### Results for point defects in crystals that contain sulfur: maximum shift of a host atom, outward shift of the neighbours and maximum gap near the Fermi level

This table covers 10 point defects in crystals that contain sulfur. For each of them it gives the maximum shift of a host atom, outward shift of the neighbours and maximum gap near the Fermi level. The values come from r2SCAN+rVV10 calculations run in VASP 6.6.1.

```
crystal    crystal structure                                                       defect  max. shift of a host atom (Å)  mean outward shift of neighbours (Å)  max. gap near the Fermi level (eV)
Mo2TeS3                 P3m1                                 Te vacancy, cell of 23 atoms                            0.1                                 −0.07                                0.23
WSeS                   P-6m2                                  S vacancy, cell of 23 atoms                            0.0                                 −0.04                                0.33
MgSnTeS                  R3m                           S-on-Te antisite, cell of 28 atoms                            0.1                                 −0.07                                0.43
W2Te2SeS                P3m1             W-on-Te antisite (site 2 of 2), cell of 24 atoms                            0.2                                 −0.17                                0.45
ZrSnS4                  P2/m          S vacancy (next to 2 Sn and 1 Zr), cell of 23 atoms                            0.4                                  0.15                                0.68
CdPbSeS                  R3m                                  S vacancy, cell of 27 atoms                            0.2                                 −0.01                                0.68
SnSeS                   P3m1            S-on-Sn antisite (next to 6 Se), cell of 24 atoms                            0.1                                 −0.09                                0.71
PtSnSe2S2                 Pm  Pt-on-Se antisite (next to 2 Pt and 1 Sn), cell of 24 atoms                            0.2                                 −0.10                                0.86
NiPS3                   C2/m             Ni-on-S antisite (site 2 of 2), cell of 30 atoms                            0.5                                 −0.26                                0.95
MnC2S2N2                 P-1                            N-on-C antisite, cell of 28 atoms                            0.5                                  0.15                                1.08
```

No clear tendency links the outward shift of the neighbours to the maximum gap near the Fermi level here.